### Crystals of four elements: density and Young's modulus

Below you'll find density and Young's modulus of 12 crystals of four elements, as calculated with r2SCAN in the unnamed plane-wave code.

```
crystal              density (g/cm³)  Young's modulus (GPa)
VW2MoC4 (Pmm2)                  11.5                  565.1
TaMo2C2N (P-3m1)                10.8                  389.1
Sc2Au2GeSn (P-4m2)               8.7                  126.2
Zr4Ni3PdSn4 (P-43m)              7.9                  189.0
Al5AgWMo (P4/mmm)                7.1                  247.3
Al2InCuO4 (P-6m2)                5.7                  238.9
Mg4ZnCdO6 (Pm)                   5.1                  240.6
BaSrBiCl (P4/mmm)                5.1                   43.7
Al2In2SbAs3 (Pm)                 4.8                   84.8
Zn3CdSeS3 (Amm2)                 4.6                   72.3
Al2In2As3P (Pm)                  4.5                   95.5
CsLiCrO4 (F-43m)                 3.2                   39.1
```

In general, a higher Young's modulus comes with a higher density in this table. Against the tendency, Mg4ZnCdO6 and Sc2Au2GeSn stand the other way round in density: Mg4ZnCdO6 has the higher Young's modulus (240.6 GPa vs. 126.2 GPa), but a density of 5.1 g/cm³, which is lower than 8.7 g/cm³.

There is also a mismatch between Al2In2As3P and BaSrBiCl. With 95.5 GPa, Al2In2As3P has a higher Young's modulus than BaSrBiCl at 43.7 GPa, and still the density of Al2In2As3P, 4.5 g/cm³, is lower than the 5.1 g/cm³ found for BaSrBiCl. Averaged over the 3 crystals that contain molybdenum, the Young's modulus is 400.5 GPa, compared with 125.6 GPa for the rest. Of all entries, VW2MoC4 shows the highest Young's modulus, 565.1 GPa, and CsLiCrO4 the lowest, 39.1 GPa.